Below are 10 crystals that contain manganese. For each one, the table shows the shear modulus, density and bulk modulus that come out of our MACE-MPA-0 calculations in MACE.

```
crystal              shear modulus (GPa)  density (g/cm³)  bulk modulus (GPa)
LuMnHg2 (P4/mmm)                      27            12.35                  63
Mn2Rh2Pb3Sb (Pm)                      22             9.85                  66
ScVMnCo (P4mm)                        50             6.42                 132
MnCd3O4 (P4/mmm)                      46             7.20                 132
Mn3Co3As2P (P-6)                      64             7.67                 138
Mn12Si3Ge (Pm-3m)                     80             7.60                 148
Mn6NiIr (P-6m2)                      102            10.44                 152
ZrMnO3 (R3c)                          58             4.94                 162
Mn2Fe3Ni3Pt4 (Amm2)                   85            12.75                 172
MnCrB8 (C2/m)                        206             4.30                 300
```

The bulk modulus runs from 63 GPa for LuMnHg2 up to 300 GPa for MnCrB8. If we compare any two crystals, the one with the higher shear modulus most often has the higher bulk modulus as well. Compare Mn12Si3Ge with ZrMnO3. With 80 GPa against 58 GPa, Mn12Si3Ge has the higher shear modulus, yet its bulk modulus of 148 GPa comes out lower than the 162 GPa we find for ZrMnO3.

We cannot tell from calculations of this kind whether each crystal here can actually be made, and some are known only on paper.